This table lists the density, band gap and mean nearest-neighbour distance of 7 crystals of space group Cmm2, calculated with WC in SIESTA. Mean atomic masses are derived from the formulas and do not depend on the calculations. As is usual for WC, the calculated band gaps are expected to be smaller than measured band gaps.

<table>
<tr><th>crystal</th><th>density (g/cm³)</th><th>band gap (eV)</th><th>mean atomic mass (u)</th><th>mean nearest-neighbour distance (Å)</th></tr>
<tr><td>WMo</td><td>14.82</td><td>0.0</td><td>140</td><td>2.7278</td></tr>
<tr><td>Hf2GeSnO8</td><td>7.94</td><td>2.1</td><td>56</td><td>1.9934</td></tr>
<tr><td>Zr2GeSnO8</td><td>5.80</td><td>2.2</td><td>42</td><td>1.9991</td></tr>
<tr><td>Si2GeSnO8</td><td>5.51</td><td>1.9</td><td>31</td><td>1.8279</td></tr>
<tr><td>Ti2GeSnO8</td><td>5.34</td><td>1.4</td><td>35</td><td>1.9417</td></tr>
<tr><td>Nb2MoO8</td><td>4.43</td><td>1.1</td><td>37</td><td>1.8622</td></tr>
<tr><td>Si5Sn2C</td><td>3.94</td><td>0.0</td><td>49</td><td>2.2121</td></tr>
</table>

Within the table, the mean nearest-neighbour distance is largest for WMo, at 2.7278 Å, and smallest for Si2GeSnO8, at 1.8279 Å. The mean atomic mass and the mean nearest-neighbour distance broadly increase together: where the mean atomic mass is higher, the mean nearest-neighbour distance is usually larger.

Hf2GeSnO8 and Zr2GeSnO8 run against the tendency: with a mean atomic mass of 56 u against 42 u, Hf2GeSnO8 has the higher mean atomic mass, whereas its mean nearest-neighbour distance, 1.9934 Å against 1.9991 Å, is smaller. Along the series Ti2GeSnO8 1.9417 Å, Zr2GeSnO8 1.9991 Å, Hf2GeSnO8 1.9934 Å, in which one element is replaced by the next one down its group, the mean nearest-neighbour distance does not change monotonically.